**Density of states near the Fermi level and defect formation energy of molybdenum vacancies in crystals that contain tellurium**

This table gives calculated density of states near the Fermi level and defect formation energy of 6 molybdenum vacancies in crystals that contain tellurium. The calculations were done with PBE+D3(BJ) in VASP.

```
crystal,crystal structure,defect,DOS within 0.4 eV of the Fermi level (states/eV per atom),defect formation energy (eV)
W2Mo2Te7Se,Pm,"Mo vacancy (next to 6 Te and 2 W), cell of 23 atoms",0.45,2.283
VMoTe3S,P3m1,"Mo vacancy, cell of 23 atoms",0.59,2.868
TaMoTeS3,P3m1,"Mo vacancy, cell of 23 atoms",0.79,6.537
TiMo3Te4S4,P3m1,"Mo vacancy (next to 3 S and 3 Te), cell of 35 atoms",0.55,3.917
WMo3Te7S,Pm,"Mo vacancy (site 2 of 3), cell of 47 atoms",0.39,2.320
WMoTe4,P2_1/m,"Mo vacancy, cell of 23 atoms",0.44,2.207
```

At 6.537 eV, the defect formation energy of the Mo vacancy in TaMoTeS3 is the highest in the table. At 2.207 eV, that of the Mo vacancy in WMoTe4 is the lowest. In general, the defect formation energy increases with the density of states near the Fermi level, though not in every case. Compare the Mo vacancy in W2Mo2Te7Se and the Mo vacancy in WMo3Te7S. With 0.45 states/eV per atom, the density of states near the Fermi level of the Mo vacancy in W2Mo2Te7Se is higher than the 0.39 states/eV per atom of the Mo vacancy in WMo3Te7S, yet its defect formation energy, 2.283 eV, is lower than 2.320 eV. A mean defect formation energy of 2.270 eV holds for the 3 crystals that contain tungsten. The rest average 4.441 eV.

Defect energies are given for neutral defects, with atoms exchanged with the pure elements.